This table holds the change in volume per atom and distance to the site's neighbours of 8 point defects in crystals that contain arsenic. All values were computed in the unnamed plane-wave code at the PBEsol level.

| crystal | crystal structure | defect | change in volume (%) | mean distance to neighbours (Å) |
|---|---|---|---|---|
| AlAs | wurtzite | O-doped, cell of 48 atoms | -2.589 | 2.07 |
| AlGa5SbAs5 | P3m1 | 5% Ge | -0.270 | 2.42 |
| In7SbAs6 | R3m | 4.76% Hg | -0.209 | 2.63 |
| Al2AsP | P3m1 | Ge-doped, cell of 48 atoms | 0.221 | 2.47 |
| GaAs | Cmc2_1 | Sn-doped, +1% biaxial strain in the (10-10) plane, cell of 32 atoms | 1.157 | 2.64 |
| In5As2P2N | R3m | 12.5% Se | 1.196 | 2.70 |
| TaAs | I4_1md | Bi-doped, cell of 36 atoms | 1.607 | 2.74 |
| AlIn2AsN2 | Pm | Pb-doped, cell of 24 atoms | 7.330 | 2.51 |

Of the crystals in the table, Bi-doped TaAs has the largest distance to the site's neighbours, 2.74 Å, and O-doped AlAs the smallest, 2.07 Å. In most cases a crystal whose distance to the site's neighbours is larger than another's also has a change in volume per atom that is larger. Sn-doped GaAs and Pb-doped AlIn2AsN2 go the other way. Although the distance to the site's neighbours of Sn-doped GaAs is larger (2.64 Å versus 2.51 Å), its change in volume per atom of 1.157 % is smaller than the 7.330 % found for Pb-doped AlIn2AsN2.